The table below lists band gap, electron affinity, mean nearest-neighbour distance and ionisation energy for 6 sheets that contain aluminium, calculated with rVV10 in the unnamed plane-wave code.

| crystal | form | band gap (eV) | electron affinity (eV) | mean nearest-neighbour distance (Å) | ionisation energy (eV) |
|---|---|---|---|---|---|
| AlN | 3 layers | 2.279 | 2.9 | 1.81 | 5.188 |
| Al2Si4O11 | single layer | 4.150 | 2.9 | 1.64 | 7.074 |
| Al2GaTe3 | 2 layers | 1.378 | 3.8 | 2.61 | 5.128 |
| Al2Se5 | single layer | 1.429 | 4.1 | 2.45 | 5.556 |
| AlB3P4 | 2 layers | 0.252 | 5.0 | 1.94 | 5.231 |
| Al2Ge2Se5 | single layer | 0.225 | 5.3 | 2.69 | 5.483 |

A larger band gap mostly goes together with a smaller electron affinity in this table. One departure from this concerns Al2Se5 and Al2GaTe3. Although the band gap of Al2Se5 is larger, at 1.429 eV against 1.378 eV, its electron affinity is larger, at 4.1 eV against 3.8 eV.